### Computed densities of states near the Fermi level of crystals that contain oxygen

Computed values of the densities of states near the Fermi level are given for 13 crystals that contain oxygen. We used r2SCAN within VASP. The geometries come from an earlier relaxation with PBE. The mean atomic mass is not a computed result. It follows directly from the chemical formula.

| crystal | structure | mean atomic mass (u) | DOS within 0.2 eV of the Fermi level (states/eV per atom) |
|---|---|---|---|
| RbLaIrO4 | I4mm | 68.66 | 0.593 |
| MgFeO3 | R-3 | 25.63 | 0.586 |
| TiVO4 | I-4m2 | 27.13 | 0.546 |
| MnO | P4_2/mmc | 35.47 | 0.448 |
| RbRu2BiO6 | P4/mmm | 59.26 | 0.438 |
| NiBiO3 | P4mm | 63.13 | 0.320 |
| Na6CO | P-6m2 | 20.74 | 0.290 |
| TiNbPb2O6 | Pmm2 | 65.12 | 0.256 |
| LaYNi2O6 | P4/mmm | 44.12 | 0.231 |
| MoGeO4 | Cmmm | 38.76 | 0.229 |
| WGe2O6 | C222 | 47.23 | 0.189 |
| InCuSO | Pmm2 | 56.61 | 0.144 |
| Al2In2S3O3 | R3 | 42.78 | 0.127 |

In this set, the density of states near the Fermi level does not follow the mean atomic mass in any clear way. The density of states near the Fermi level spans from 0.127 states/eV per atom for Al2In2S3O3 to 0.593 states/eV per atom for RbLaIrO4.